Formation energy, shear modulus, transverse speed of sound and density for a set of crystals of space group C2/m

Each row of the table below is one of 11 crystals of space group C2/m. The columns give the formation energy, shear modulus, transverse speed of sound and density, which we calculated with MACE-MPA-0 in MACE.

| crystal | formation energy (eV/atom) | shear modulus (GPa) | transverse speed of sound (km/s) | density (g/cm³) |
|---|---|---|---|---|
| Co3Ni3Pt2 | -0.03 | 109.32 | 2.964 | 12.4 |
| Co2Cu2Ag | 0.27 | 33.23 | 1.912 | 9.1 |
| Fe2Co5 | 0.03 | 53.48 | 2.509 | 8.5 |
| Pb2SeS | -0.56 | 22.90 | 1.737 | 7.6 |
| Ba2LaTaO6 | -3.25 | 45.31 | 2.562 | 6.9 |
| NaLa3Au2O6 | -2.50 | 26.83 | 2.034 | 6.5 |
| Sc5In2N7 | -1.31 | 125.88 | 4.763 | 5.5 |
| ZrSi3Ge2N8 | -0.49 | 135.58 | 5.150 | 5.1 |
| YSc2Cu3O6 | -2.49 | 38.70 | 2.901 | 4.6 |
| YAl3O6 | -3.21 | 75.99 | 4.479 | 3.8 |
| Li4MgCdO4 | -1.85 | 40.58 | 3.495 | 3.3 |

The shear modulus was highest for ZrSi3Ge2N8 at 135.58 GPa and lowest for Pb2SeS at 22.90 GPa. When we sorted the crystals by transverse speed of sound, the shear modulus mostly rose along with it: where the transverse speed of sound was higher, the shear modulus was usually higher too. The trend breaks for YSc2Cu3O6 and Fe2Co5. Although the transverse speed of sound of YSc2Cu3O6 is higher (2.901 km/s, compared with 2.509 km/s for Fe2Co5), the shear modulus of YSc2Cu3O6 is lower (38.70 GPa, compared with 53.48 GPa).